**Calculated values of density of states near the Fermi level and outward shift of the neighbours for a set of point defects in crystals that contain titanium**

Each row below is one of 10 point defects in crystals that contain titanium, with its density of states near the Fermi level and outward shift of the neighbours as calculated by VASP 6.6.1 using r2SCAN.

| crystal | crystal structure | defect | DOS within 0.4 eV of the Fermi level (states/eV per atom) | mean outward shift of neighbours (Å) |
|---|---|---|---|---|
| ZrTiNbN3 | Imm2 | Ti vacancy, cell of 29 atoms | 0.4 | 0.12 |
| Ti2Ta2NbVC6 | Amm2 | C vacancy (site 5 of 6), cell of 23 atoms | 0.4 | 0.12 |
| TiC | rock salt | C vacancy, cell of 31 atoms | 0.2 | 0.08 |
| HfTi3N4 | Pm-3m | Ti vacancy, cell of 31 atoms | 0.4 | 0.08 |
| ZrTi3Si8 | Amm2 | Zr-on-Ti antisite (site 1 of 2), cell of 36 atoms | 0.3 | 0.05 |
| TiPt7Si8 | Pm | Si vacancy (site 2 of 8), cell of 31 atoms | 0.3 | 0.01 |
| TiTaAl6 | P4/mmm | Al vacancy (next to 8 Al and 4 Ti), cell of 31 atoms | 0.4 | 0.00 |
| Ti4Nb3Al9 | P4/mmm | Al-on-Ti antisite (site 2 of 3), cell of 32 atoms | 0.5 | -0.01 |
| TiSi | Pnma | Si vacancy, cell of 31 atoms | 0.5 | -0.02 |
| TiBe12 | I4/mmm | Be vacancy (10-fold site), cell of 25 atoms | 0.2 | -0.02 |

The outward shift of the neighbours does not follow the density of states near the Fermi level in any obvious pattern within this set.